Below are the mean nearest-neighbour distance, maximum zone-centre phonon frequency without LO shift and minimum optical phonon frequency for 10 crystals of three elements. All values are my own calculations, done with PET-OMat-S in UPET 0.3.1.

```
crystal    structure  mean nearest-neighbour distance (Å)  max. phonon at Γ, no LO shift (cm⁻¹)  min. optical phonon at Γ (cm⁻¹)
Rb5CuSe3       P-62m                               3.0010                                159.76                            24.46
Ba2NCl          R-3m                               2.9563                                321.49                            63.30
MnCrBi2        P-3m1                               2.8683                                210.51                            85.25
Ni3Pt3Pb2      P-4m2                               2.7855                                176.53                            53.49
In3SbP2        I-4m2                               2.6481                                282.33                            45.12
Sc2AlP3         Immm                               2.5767                                337.93                            84.47
Al4Ni3Ag      P4/mmm                               2.5317                                351.75                            68.16
ZnSnP2         I-42d                               2.4377                                342.34                            81.40
Mo2SiN        P4/mmm                               2.3447                                490.91                          -325.03
LuFe4P12        Im-3                               2.2771                                403.65                            42.21
```

On the whole, the mean nearest-neighbour distance is smaller where the maximum zone-centre phonon frequency without LO shift is higher. An exception is Ba2NCl: its maximum zone-centre phonon frequency without LO shift is higher than that of Ni3Pt3Pb2 (321.49 cm⁻¹ against 176.53 cm⁻¹), yet its mean nearest-neighbour distance is larger (2.9563 Å against 2.7855 Å). Rb5CuSe3 has the largest mean nearest-neighbour distance in the table, 3.0010 Å, and LuFe4P12 has the smallest mean nearest-neighbour distance, 2.2771 Å.

Reading the phonon table: any frequency given with a minus sign is really an imaginary one. A structure with such a mode is not stable in this form.